The following table holds band gaps of 12 crystals that contain magnesium, as computed with HSE06@PBE in GPAW 26.7.0. The structures come from an earlier relaxation with r2SCAN, a different method from the one used here. Unlike the other columns, the mean atomic mass is read off the formula rather than computed.

```
crystal,structure,band gap (eV),mean atomic mass (u)
Mg2SiO4,Pbam,6.578,20
Mg5ZnO6,P-6m2,4.460,24
Mg3ZnSi2Ge2N8,P1,4.601,28
MgZnO2,Pna2_1,3.918,30
MgZn2O3,P3m1,2.999,34
Mg4CBr4,I4/mmm,1.784,48
Ba3MgNb2O9,P-3m1,4.692,51
Mg3Cd3SeS5,P3m1,2.074,54
Mg2Cd3Sn3O8,C2,1.445,54
Mg3Zn5Se8,Pm,2.699,64
MgPbS2,Pmmn,1.725,74
MgCd2Se3,P3m1,1.834,81
```

For the band gap, Mg2SiO4 leads the table with 6.578 eV, and Mg2Cd3Sn3O8 comes last with 1.445 eV. The band gap and the mean atomic mass tend to move in opposite directions: a larger band gap usually comes with a lower mean atomic mass.

Not every pair follows the pattern. For Ba3MgNb2O9 and MgZnO2, the band gaps are 4.692 eV and 3.918 eV, so Ba3MgNb2O9 has the larger band gap, yet the mean atomic masses are 51 u and 30 u, and the mean atomic mass of Ba3MgNb2O9 is the higher one. Averaged over the 3 crystals that contain cadmium, the band gap is 1.784 eV, against 3.717 eV for the rest.